# Density, volume per atom and density of states near the Fermi level of crystals of space group Pnnm: calculated values

For 8 crystals of space group Pnnm, the density, volume per atom and density of states near the Fermi level were computed with PBE in GPAW, and the results appear in the table. No calculation was needed for the mean atomic mass, which followed from each formula. Because PBE usually overestimates volumes slightly, the densities it gives are usually a little low.

\begin{tabular}{lrrrr}
\hline
crystal & density (g/cm³) & volume per atom (Å³) & mean atomic mass (u) & DOS within 0.2 eV of the Fermi level (states/eV per atom) \\
\hline
AuSe2 & 7.3 & 26.945 & 118 & 0.48 \\
CuSe2 & 6.1 & 20.042 & 74 & 0.50 \\
ZrMoN2 & 8.0 & 11.166 & 54 & 0.47 \\
RuB4 & 5.8 & 8.240 & 29 & 0.24 \\
PtGe2 & 10.3 & 18.209 & 113 & 0.37 \\
Co2C & 7.8 & 9.181 & 43 & 0.94 \\
FeSb2 & 8.0 & 20.620 & 100 & 0.79 \\
SiGe2 & 5.1 & 18.708 & 58 & 0.34 \\
\hline
\end{tabular}

The volume per atom and the mean atomic mass tended to go up together in this table. The tendency did not hold for CuSe2 and PtGe2. Although CuSe2 had the larger volume per atom, 20.042 Å³ against 18.209 Å³, its mean atomic mass was lower (74 u against 113 u). At one end of the range was AuSe2, with a volume per atom of 26.945 Å³. At the other was RuB4, with 8.240 Å³.